For 9 point defects in crystals that contain phosphorus, the table gives the distance to the site's neighbours and change in volume per atom as calculated with MACE-MPA-0+D3(BJ) in MACE 0.3.16.

```
crystal     crystal structure                                         defect  mean distance to neighbours (Å)  change in volume (%)
AlGaIn2P4                  Pm                                         25% Si                             2.51                  1.83
AlInAsP                   R3m                     Ge-doped, cell of 28 atoms                             2.47                  0.14
GaIn3P4                 P-43m                     Pb-doped, cell of 32 atoms                             2.67                  2.50
In3AsP2                  P3m1                                       12.5% Se                             2.75                  0.81
LiHgP                     R3m  25% Se, +3% biaxial strain in the (111) plane                             2.78                  2.94
PdP2                     C2/c                                       6.25% Si                             2.29                  0.41
AlGa5As4P2                 Pm                                       12.5% Ge                             2.41                  0.21
ZnPS3                    C2/m                     Cl-doped, cell of 30 atoms                             2.06                  4.21
Al3As2P                  Imm2                     Ge-doped, cell of 30 atoms                             2.42                 -0.53
```

Cl-doped ZnPS3 has the largest change in volume per atom in the table, 4.21 %, and Ge-doped Al3As2P the smallest change in volume per atom, -0.53 %. There is no clear link between change in volume per atom and distance to the site's neighbours here.